## Calculated volume per atom and density for crystals of space group P2_1/m that contain tin

Let's look at 6 crystals of space group P2_1/m that contain tin. We use VASP with PBE to calculate their volume per atom and density, and the table sums them up. One column is not a calculated result: the mean atomic mass, which we read off the formula.

```
crystal  volume per atom (Å³)  mean atomic mass (u)  density (g/cm³)
MgSnN                   15.48                    52            5.615
SnO                     19.16                    67            5.837
Ge2Sn                   22.47                    88            6.502
Sn2PbO3                 19.96                    82            6.831
Sn                      27.93                   119            7.058
SnPbO2                  20.68                    89            7.185
```

SnPbO2 has the highest density in the table, 7.185 g/cm³, and MgSnN has the lowest, 5.615 g/cm³. Mean atomic mass and density tend to move together here: a higher mean atomic mass usually comes with a higher density. Compare Ge2Sn with Sn2PbO3. With 88 u against 82 u, Ge2Sn has the higher mean atomic mass, yet its density of 6.502 g/cm³ comes out lower than the 6.831 g/cm³ we find for Sn2PbO3. Ge2Sn loses on density to Sn2PbO3 despite its heavier atoms, because they are spread out more (22.47 Å³ per atom against 19.96 Å³). Density is mean atomic mass divided by volume per atom, and here the volume wins.